Calculated change in volume per atom and density of states near the Fermi level for point defects in crystals that contain tungsten

We calculated change in volume per atom and density of states near the Fermi level for 15 point defects in crystals that contain tungsten with HSE06, using the unnamed plane-wave code, and put the results in the table below.

| crystal | crystal structure | defect | change in volume (%) | DOS within 0.4 eV of the Fermi level (states/eV per atom) |
|---|---|---|---|---|
| WN | WC type | 5.56% F | 2.7 | 0.32 |
| WSi2 | I4/mmm | Ca-doped, cell of 27 atoms | 3.4 | 0.15 |
| W | bcc | 3.12% La | 1.6 | 0.35 |
| W2C | P-31m | Ti-doped, cell of 27 atoms | −0.1 | 0.41 |
| Ta4Ru3W | I4/mmm | Nb-doped, cell of 32 atoms | 0.0 | 0.58 |
| WB2 | P6_3/mmc | Ga-doped, cell of 48 atoms | 2.7 | 0.22 |
| Nb2WSi3C6 | P3m1 | Sn-doped, cell of 48 atoms | 4.3 | 0.22 |
| Ni4W | I4/m | Pt-doped, cell of 30 atoms | 1.6 | 0.53 |
| Ta15W | Pm-3m | Nb-doped, cell of 32 atoms | 0.0 | 1.04 |
| Ir3W | P6_3/mmc | Ru-doped, cell of 24 atoms | −0.2 | 0.41 |
| Nb4WMo3 | P4/mmm | Cr-doped, cell of 32 atoms | −0.7 | 0.61 |
| Al2WMo5 | P-4m2 | Mn-doped, cell of 32 atoms | −1.1 | 0.39 |
| NbWSi2C4 | P3m1 | B-doped, cell of 32 atoms | 0.9 | 0.24 |
| W2B | I4/mcm | Hf-doped, cell of 24 atoms | 1.4 | 0.39 |
| Rh3W | P6_3/mmc | Ta-doped, cell of 24 atoms | 0.5 | 0.52 |

Nb-doped Ta15W has the highest density of states near the Fermi level here, 1.04 states/eV per atom. At the other end is Ca-doped WSi2, with 0.15 states/eV per atom. Density of states near the Fermi level and change in volume per atom mostly pull in opposite directions in this table. It doesn't hold for Nb-doped Ta4Ru3W compared with Mn-doped Al2WMo5. Its density of states near the Fermi level is higher (0.58 states/eV per atom against 0.39 states/eV per atom), yet its change in volume per atom, at 0.0 %, is larger than that of Mn-doped Al2WMo5, at −1.1 %. Take the 3 crystals that contain silicon: mean density of states near the Fermi level 0.20 states/eV per atom. The others: mean density of states near the Fermi level 0.48 states/eV per atom.